### Table of volume per atom and density for crystals of four elements

The volume per atom and density in this table belong to 8 crystals of four elements and result from calculations with PBEsol in VASP. You do not need a calculation for the mean atomic mass, since the formula already gives it.

| crystal | structure | volume per atom (Å³) | mean atomic mass (u) | density (g/cm³) |
|---|---|---|---|---|
| CaMgMnO4 | I4mm | 10.681 | 26.2 | 4.1 |
| TaMoCN | P-6 | 11.110 | 75.7 | 11.3 |
| LaY3Sc4O12 | Pm | 12.358 | 38.9 | 5.2 |
| Ca2ZrSnO6 | P4/mmm | 13.396 | 38.6 | 4.8 |
| Nb8Ni2SiSn | P422 | 16.441 | 84.0 | 8.5 |
| Mn2NiAuSb2 | P-62m | 17.795 | 101.5 | 9.5 |
| Hf3Nb3SnSb | R3 | 19.387 | 131.8 | 11.3 |
| TaNbSb2As2 | Cm | 19.920 | 111.2 | 9.3 |

- Of all entries, TaNbSb2As2 shows the largest volume per atom (19.920 Å³) and CaMgMnO4 the smallest (10.681 Å³).
- As the mean atomic mass rises, the volume per atom tends to rise too.
- TaMoCN does not fit this tendency: its mean atomic mass is higher than that of Ca2ZrSnO6 (75.7 u against 38.6 u), yet its volume per atom is smaller, 11.110 Å³ against 13.396 Å³.